**Calculated band gap, effective electron mass and density: crystals that contain zinc**

The table below collects the band gap, effective electron mass and density for 12 crystals that contain zinc, computed with PBE in VASP 6.6.1.

```
crystal              band gap (eV)  electron mass (mₑ)  density (g/cm³)
Mg2Zn2TeSe2S (Fmm2)          1.679               0.150             4.00
Zn4Te3Se (P-43m)             0.933               0.078             5.37
ZnSn2PbO6 (Cm)               1.982               0.443             5.95
Zn4TeSe2S (Ama2)             1.074               0.103             4.99
Mg2Zn5CdSe8 (R3m)            0.962               0.104             4.62
ZnSO4 (F-43m)                4.241               0.504             2.21
Mg3ZnTe3Se (R3m)             1.683               0.145             3.98
YbZnS2 (R-3m)                2.167               0.321             6.46
RbZn2BCl2O3 (R32)            3.719               0.492             2.83
Zn7Se5S2 (R3m)               1.191               0.111             4.81
Zn3CdTe2S2 (P-4m2)           0.778               0.092             5.02
Mg2ZnO3 (P-3m1)              2.892               0.299             4.58
```

Nothing in the table has an effective electron mass above that of ZnSO4, 0.504 mₑ, or below that of Zn4Te3Se, 0.078 mₑ. Broadly, crystals with a larger effective electron mass also have a larger band gap, though not every pair follows this. Not every pair fits. With 0.443 mₑ, ZnSn2PbO6 has a larger effective electron mass than Mg2ZnO3 (0.299 mₑ), and still its band gap of 1.982 eV is smaller than that of Mg2ZnO3, 2.892 eV. The 4 crystals that contain oxygen have a mean effective electron mass of 0.434 mₑ, and the rest a mean of 0.138 mₑ.